### Ionisation energy and minimum direct gap for a set of films with (110) faces

Listed here are 18 films with (110) faces with their ionisation energy and minimum direct gap, all calculated at the PBEsol level using the unnamed code.

| crystal | crystal structure | film | ionisation energy (eV) | minimum direct gap (eV) |
|---|---|---|---|---|
| LiH(110) | rock salt | 9.8 Å | 4.1 | 2.697 |
| CdSn4Se5(110) | I4/m | 13.2 Å | 4.2 | 0.530 |
| CuI(110) | zinc blende | 10.6 Å | 4.6 | 1.595 |
| Mg3ZnO4(110) | P4/mmm | 10.6 Å | 4.8 | 2.903 |
| InAs(110) | zinc blende | 19.4 Å | 4.8 | 0.334 |
| GePbSe2(110) | – | 9 Å, Ge at the surface | 5.2 | 0.599 |
| AlAs(110) | zinc blende | 10.0 Å | 5.4 | 1.234 |
| BeTe(110) | zinc blende | 5.9 Å | 5.4 | 1.743 |
| Ti3Pb2O8(110) | C2/m | 10.6 Å | 5.5 | 2.501 |
| NaLiAl2Se4(110) | C222_1 | 13.2 Å | 5.5 | 2.394 |
| Mg5Zn2O7(110) | – | 10 Å, Zn at the surface | 5.8 | 1.307 |
| AlP(110) | zinc blende | 7.7 Å | 5.8 | 1.731 |
| AlN(110) | zinc blende | 6.2 Å | 5.8 | 2.721 |
| ScTaO4(110) | P2/c | 11.0 Å | 6.6 | 3.379 |
| Cs3AlF6(110) | Fm-3m | 9.8 Å | 6.7 | 5.064 |
| BeO(110) | P4_2/mnm | 4.9 Å | 7.3 | 5.128 |
| TaGaO4(110) | I4_1/amd | 6.8 Å | 7.6 | 3.144 |
| SrGeF6(110) | Fm-3m | 8.9 Å | 7.8 | 4.579 |

In most cases a crystal with a larger minimum direct gap also has a higher ionisation energy. One exception is Mg3ZnO4(110), whose minimum direct gap of 2.903 eV is larger than the 1.307 eV of Mg5Zn2O7(110), whilst its ionisation energy, 4.8 eV, is lower than 5.8 eV.